### Point defects in crystals that contain arsenic: change in volume per atom and distance to the site's neighbours

The table below lists the change in volume per atom and distance to the site's neighbours of 13 point defects in crystals that contain arsenic, and every value in it was calculated with GFN1-xTB in tblite.

| crystal | crystal structure | defect | change in volume (%) | mean distance to neighbours (Å) |
|---|---|---|---|---|
| AlIn4As2P3 | R3m | S-doped, cell of 30 atoms | 0.7 | 2.5984 |
| B3AsN2 | P3m1 | S-doped, cell of 24 atoms | 0.0 | 1.9694 |
| GaAs | wurtzite | 5.56% C | -3.8 | 2.1439 |
| Al3AsP2 | P3m1 | Ga-doped, cell of 24 atoms | 0.3 | 2.4673 |
| B6AsP5 | Cm | 6.67% Si | 0.8 | 1.9826 |
| Ga2In3As3P2 | R3m | 16.7% Si | 0.8 | 2.5556 |
| Al5GaAs2P4 | Cm | 25% C | -7.2 | 2.1194 |
| B5As2N3 | R3m | 25% Sn | 1.6 | 2.3833 |
| Ga4SbAsP2 | R3m | Se-doped, cell of 32 atoms | 0.3 | 2.5846 |
| B4AsN3 | Pmm2 | 12.5% Ge | 12.8 | 2.0679 |
| B4AsPN2 | P1 | 12.5% C | 0.4 | 1.5518 |
| AlInAsP | R3m | 12.5% Sn | -0.3 | 2.6140 |
| In3AsP2 | Pmm2 | Sb-doped, cell of 24 atoms | 1.5 | 2.7825 |

Sorting the table by change in volume per atom leaves the values of distance to the site's neighbours in no recognisable order, so the two appear unrelated in this set.